## Crystals that contain germanium: minimum direct gaps

The table lists the minimum direct gaps of 12 crystals that contain germanium, as calculated with HSE06 in VASP. The calculations were performed on structures previously relaxed at the r2SCAN level. The mean atomic mass given in the table is derived from the formula, not from the calculations.

\begin{tabular}{lrrr}
\hline
crystal & structure & mean atomic mass (u) & minimum direct gap (eV) \\
\hline
TiPtGe & half-Heusler & 105 & 2.563 \\
GeTe & rock salt & 100 & 0.490 \\
Zn2SiGeSb4 & I-4 & 90 & 0.862 \\
SiGe & Pmma & 50 & 1.202 \\
ZrHfGe2O8 & Pm & 45 & 5.816 \\
TiGe2SnO6 & Fm-3m & 41 & 3.130 \\
Ge3N4 & P6\_3/m & 39 & 3.724 \\
TaAlSiGeO8 & I-4m2 & 36 & 5.893 \\
HfSi2GeO8 & Pmmm & 36 & 3.555 \\
MnGeO3 & R-3 & 35 & 3.647 \\
MgZnGe2O6 & C2/c & 33 & 4.498 \\
SiGeO4 & Pnc2 & 27 & 5.415 \\
\hline
\end{tabular}

Crystals with a larger minimum direct gap tend to have a lower mean atomic mass. Against this trend, the mean atomic mass of ZrHfGe2O8 (45 u) is higher than that of MnGeO3 (35 u), even though the minimum direct gap of ZrHfGe2O8 (5.816 eV) is larger than that of MnGeO3 (3.647 eV).